**Calculated density, volume per atom and minimum direct gap across crystals of three elements**

Calculations with r2SCAN+rVV10 in the unnamed code supply the density, volume per atom and minimum direct gap of 7 crystals of three elements, which the following table sets side by side.

```
crystal,density (g/cm³),volume per atom (Å³),minimum direct gap (eV)
MgPbS2 (I4/mcm),5.68,21.612,0.300
SiPbS4 (P-4m2),4.22,23.827,1.069
PtSnS4 (Imma),5.62,21.781,1.322
GaAgO2 (R-3m),7.35,11.838,2.341
HfBrN (Pmmn),7.18,20.997,2.514
TiZnO3 (R-3),5.24,10.215,3.496
KTaO3 (Cmcm),4.52,19.683,4.608
```

The largest minimum direct gap belongs to KTaO3 (4.608 eV) and the smallest to MgPbS2 (0.300 eV). Sort the crystals by minimum direct gap, and their volumes per atom mostly run the other way. Compare SiPbS4 with MgPbS2. The minimum direct gap is larger for SiPbS4, 1.069 eV against 0.300 eV, and still the volume per atom of SiPbS4 is larger: 23.827 Å³ against 21.612 Å³. The 3 crystals that contain sulfur have a mean minimum direct gap of 0.897 eV, while the others average 3.240 eV.